# Log entry: maximum atomic spin moment and energy above the bulk of sheets that contain selenium

Here are maximum atomic spin moment and energy above the bulk for 7 sheets that contain selenium. All values come from rVV10 calculations run in VASP.

```
crystal,form,max. spin moment of an atom (μB),energy above the bulk (J/m²)
PtMoSeS3,3 layers,0.00,0.449
VCr2Te4Se2,single layer,2.65,0.496
VCrP2Se8,single layer,2.84,0.364
Cr2SiGeSe6,2 layers,2.97,0.399
Fe2P2Se3S3,single layer,3.27,0.364
Mn2SbPSe6,2 layers,3.82,0.435
MnPSe3,single layer,4.24,0.335
```

Maximum atomic spin moment and energy above the bulk tend to move in opposite directions here: where the maximum atomic spin moment is larger, the energy above the bulk is mostly lower. Compare Mn2SbPSe6 with VCrP2Se8: maximum atomic spin moment is 3.82 μB and 2.84 μB, energy above the bulk is 0.435 J/m² and 0.364 J/m². So Mn2SbPSe6 has the larger maximum atomic spin moment but the higher energy above the bulk. Among the crystals, 4 contain phosphorus. Their mean maximum atomic spin moment is 3.54 μB, against 1.87 μB for the remaining ones. Of all crystals in the table, MnPSe3 has the largest maximum atomic spin moment (4.24 μB) and PtMoSeS3 the smallest maximum atomic spin moment (0.00 μB).